Below you'll find minimum direct gaps of 19 crystals that contain sulfur, as calculated with optB88-vdW in SIESTA. All calculations start from structures already relaxed with PBE+D3(BJ). Mean atomic mass in the table comes from the formula, not from the calculations.

```
crystal            minimum direct gap (eV)  mean atomic mass (u)
SnP2S6 (R3)                          1.235                  41.4
Al4TeSeS2 (P3m1)                     1.374                  47.3
WMo2S6 (Cm)                          0.912                  63.1
WMoS4 (P-3m1)                        1.564                  68.0
Sn2SeS3 (P3m1)                       0.786                  68.8
MoSeS (Cm)                           1.260                  69.0
MoSeS (P6_3mc)                       1.599                  69.0
Mo2TeS3 (P3m1)                       0.984                  69.3
HfSn4Se2S8 (P3m1)                    1.151                  71.2
PtSnSeS3 (P3m1)                      1.211                  81.5
HfSnSe2S2 (P3m1)                     1.250                  86.5
W4SeS7 (P3m1)                        1.491                  86.6
Hf2SeS3 (P3m1)                       1.361                  88.7
W2SeS3 (Pmc2_1)                      1.400                  90.5
W2SeS3 (C2/m)                        1.551                  90.5
W4Se3S5 (P3m1)                       1.360                  94.4
WSeS (P-3m1)                         1.749                  98.3
W2TeS3 (P3m1)                        1.083                  98.6
W4Se5S3 (P3m1)                       1.187                 102.2
```

For Sn2SeS3 the minimum direct gap is 0.786 eV, the smallest in the set, whereas WSeS reaches 1.749 eV, the largest. There's no obvious connection between minimum direct gap and mean atomic mass in these numbers. SnP2S6 and PtSnSeS3 have nearly the same minimum direct gap (1.235 eV and 1.211 eV), yet their mean atomic mass differs clearly, 41.4 u against 81.5 u.